The table summarizes the band gap and effective electron mass computed for 13 crystals that contain oxygen, using the PBEsol method as implemented in FLEUR. The crystal structures were not relaxed in these calculations but taken from a prior relaxation with LDA. Calculations of this kind do not indicate whether all of the listed crystals can be prepared, and some have been proposed only in theory.

| crystal | structure | band gap (eV) | electron mass (mₑ) |
|---|---|---|---|
| AlAuO2 | R-3m | 0.7 | 0.584 |
| Mg2ZrSnO6 | P4/mmm | 1.0 | 0.266 |
| GaIn2BiO6 | R3 | 1.7 | 0.567 |
| LaAgO2 | R-3m | 1.7 | 0.378 |
| ScAlCu2O4 | P-3m1 | 2.0 | 0.620 |
| BaTiO3 | R3m | 2.2 | 0.788 |
| LuGaIn2O6 | R3 | 2.2 | 0.247 |
| Ba6Na2BiSbO12 | R-3 | 2.3 | 0.694 |
| Mg4ZnCdO6 | P2/m | 2.6 | 0.304 |
| HfGeO4 | I-4m2 | 3.3 | 0.505 |
| RbLaO2 | R-3m | 3.3 | 0.664 |
| KLaO2 | R-3m | 3.7 | 0.788 |
| NaLaO2 | R-3m | 4.1 | 0.453 |

Within this table, the band gap shows no systematic dependence on the effective electron mass.